We calculated density and band gap for 13 crystals of space group R32 with LDA, running GPAW. The values follow.

| crystal | density (g/cm³) | band gap (eV) |
|---|---|---|
| ScGaO3 | 5.177 | 4.0 |
| AlGaO3 | 5.302 | 4.1 |
| YInO3 | 6.362 | 2.8 |
| Ni3S2 | 6.396 | 0.0 |
| LaAl2InO6 | 6.566 | 2.0 |
| LaLuAl2O6 | 7.585 | 4.8 |
| Ni3Se2 | 7.882 | 0.0 |
| Zr3Ti3Hg2 | 9.252 | 0.0 |
| TaV2N3 | 9.991 | 0.0 |
| Zr3Nb3Hg2 | 10.471 | 0.0 |
| TaNb2N3 | 10.888 | 0.0 |
| VW2N3 | 13.704 | 0.0 |
| Au5Pd | 18.384 | 0.0 |

Crystals with a higher density mostly have a smaller band gap. An exception is LaLuAl2O6. Its density, 7.585 g/cm³, is higher than that of YInO3, 6.362 g/cm³, but its band gap, 4.8 eV, is larger than the 2.8 eV of YInO3. The density averages 6.198 g/cm³ among the 5 crystals that contain oxygen and 10.871 g/cm³ among the rest. The highest density is that of Au5Pd, at 18.384 g/cm³, and the lowest is that of ScGaO3, at 5.177 g/cm³. YInO3 and Ni3S2 have nearly the same density, 6.362 g/cm³ and 6.396 g/cm³, but clearly different band gaps, 2.8 eV and 0.0 eV. Band gaps calculated with LDA are usually smaller than measured ones. With LDA, volumes usually come out slightly too small and densities slightly too high.